Distance to the site's neighbours and density of states near the Fermi level for a set of point defects in crystals that contain palladium

For 9 point defects in crystals that contain palladium, the distance to the site's neighbours and density of states near the Fermi level were calculated with PBEsol, using VASP, and are collected in the table that follows.

```
crystal     crystal structure                      defect  mean distance to neighbours (Å)  DOS within 0.4 eV of the Fermi level (states/eV per atom)
Pd                        fcc                    12.5% Cu                             2.72                                                      1.288
Ti2AuPd                  Pmm2                      25% Ga                             2.77                                                      1.078
Ti3PdSi4                   Pm                      25% Bi                             2.90                                                      0.558
SrPd2Ge2               I4/mmm                      10% As                             2.56                                                      0.536
BaPd2As2               P4/mmm                      25% Sb                             2.74                                                      0.500
ZrTiPd2Si4                 Pm                    6.25% Ge                             2.68                                                      0.449
PdPtTe4                 P-3m1  Se-doped, cell of 24 atoms                             2.59                                                      0.435
Pd2Si                   P-62m                    11.1% Al                             2.51                                                      0.243
Ta2PdSe2S4                  –               25% As, sheet                             2.94                                                      0.241
```

In this table, the distance to the site's neighbours and the density of states near the Fermi level show no clear relation to each other. The density of states near the Fermi level is highest for Pd with 12.5% Cu, which reaches 1.288 states/eV per atom, and lowest for Ta2PdSe2S4 with 25% As, which has 0.241 states/eV per atom.